Calculations with r2SCAN+D3(BJ) in GPAW 26.7.0 gave the minimum direct gap, mean nearest-neighbour distance and formation energy listed here. The table holds 9 crystals that contain zinc.

```
crystal     structure  minimum direct gap (eV)  mean nearest-neighbour distance (Å)  formation energy (eV/atom)
ZnO       zinc blende                    1.152                                 1.96                     -1.6310
ZnO         rock salt                    3.129                                 2.13                     -1.5461
Zn2BrCl3         P3m1                    3.974                                 2.49                     -1.3141
ZnSnO2           P4mm                    2.217                                 2.04                     -1.2699
ZnGa2S4           I-4                    2.974                                 2.29                     -0.9611
ZnGa2S4         I-42m                    2.519                                 2.30                     -0.9547
ZnCdSeS          P3m1                    1.159                                 2.44                     -0.7968
Zn2PBr           P3m1                    0.235                                 2.35                     -0.5351
ZnSnTeSe        P-6m2                    0.745                                 2.64                     -0.2346
```

The mean nearest-neighbour distance ranges from 1.96 Å for ZnO (zinc blende) to 2.64 Å for ZnSnTeSe. Crystals with a higher formation energy mostly have a larger mean nearest-neighbour distance as well. ZnGa2S4 (I-42m) and Zn2BrCl3 are one exception. The formation energy of ZnGa2S4 (I-42m) is higher (-0.9547 eV/atom against -1.3141 eV/atom). But its mean nearest-neighbour distance is smaller (2.30 Å against 2.49 Å).